Crystals that contain oxygen: maximum zone-centre phonon frequency without LO shift and minimum direct gap

For 9 crystals that contain oxygen, maximum zone-centre phonon frequency without LO shift and minimum direct gap were computed with PBE+U+D3(BJ)-ATM, using the unnamed code, and are collected below.

```
crystal,"max. phonon at Γ, no LO shift (cm⁻¹)",minimum direct gap (eV)
BaSc2TiO6 (R32),743,2.4
BaSc2HfO6 (R32),716,2.9
ZrGeO4 (P4/nbm),768,3.6
BaSc2ZrO6 (R32),716,3.1
ScAlCu2O4 (P-3m1),743,2.9
V2O5 (Pmmn),1030,2.6
MgZnO2 (R-3m),538,3.1
BaSc2SnO6 (R32),722,1.3
ScInCu2O4 (P-3m1),707,1.8
```

Across these crystals, minimum direct gap and maximum zone-centre phonon frequency without LO shift do not follow each other in any evident way. Range of maximum zone-centre phonon frequency without LO shift: from 538 cm⁻¹ for MgZnO2 up to 1030 cm⁻¹ for V2O5.